# Crystals that contain silicon: minimum direct gaps

Here are 8 crystals that contain silicon. Their minimum direct gaps were calculated with rSCAN in GPAW. Geometries come from an earlier relaxation with PBEsol. The mean atomic mass column is taken from the formula, not calculated.

| crystal | structure | mean atomic mass (u) | minimum direct gap (eV) |
|---|---|---|---|
| Si7Ge9 | Pm | 53 | 0.5 |
| NiSi3P4 | I-42m | 33 | 0.6 |
| ZrSiO4 | Cmmm | 31 | 2.0 |
| Si2SnO6 | C2 | 30 | 4.2 |
| SiGeO4 | Cmmm | 27 | 3.8 |
| Si3GeC4 | P3m1 | 26 | 3.8 |
| Al2SiO5 | Pnma | 20 | 6.1 |
| Si3N4 | I-43d | 20 | 4.9 |

A higher mean atomic mass usually goes with a smaller minimum direct gap. Si2SnO6 breaks the pattern relative to Si3GeC4, with a higher mean atomic mass (30 u vs 26 u) but a larger minimum direct gap (4.2 eV vs 3.8 eV). The minimum direct gap ranges from 0.5 eV for Si7Ge9 to 6.1 eV for Al2SiO5.